## Calculated densities of states near the Fermi level of crystals that contain tellurium

Using WC+SOC as implemented in Elk, we obtain the densities of states near the Fermi level of 11 crystals that contain tellurium, shown in the table. We use crystal structures that were previously relaxed with PBEsol. The calculations do not produce the mean atomic mass, which follows from the chemical formula.

| crystal | structure | DOS within 0.2 eV of the Fermi level (states/eV per atom) | mean atomic mass (u) |
|---|---|---|---|
| RhTe | NiAs type | 0.617 | 115.3 |
| RhTe | rock salt | 0.742 | 115.3 |
| AlTe | rock salt | 0.439 | 77.3 |
| InTe | rock salt | 0.473 | 121.2 |
| RhTe | wurtzite | 0.636 | 115.3 |
| ZnTe | rock salt | 0.518 | 96.5 |
| LaTe | rock salt | 0.692 | 133.3 |
| BiTe | rock salt | 0.561 | 168.3 |
| RhTe | zinc blende | 0.884 | 115.3 |
| MnTe | NiAs type | 0.417 | 91.3 |
| MnTe | rock salt | 0.766 | 91.3 |

The highest density of states near the Fermi level belongs to RhTe (zinc blende), with 0.884 states/eV per atom. At the other end, the density of states near the Fermi level of MnTe (NiAs type) is lowest, with 0.417 states/eV per atom. The mean atomic mass and the density of states near the Fermi level show no clear relation in this table. The 4 crystals that contain rhodium have a mean density of states near the Fermi level of 0.720 states/eV per atom, and the others one of 0.552 states/eV per atom.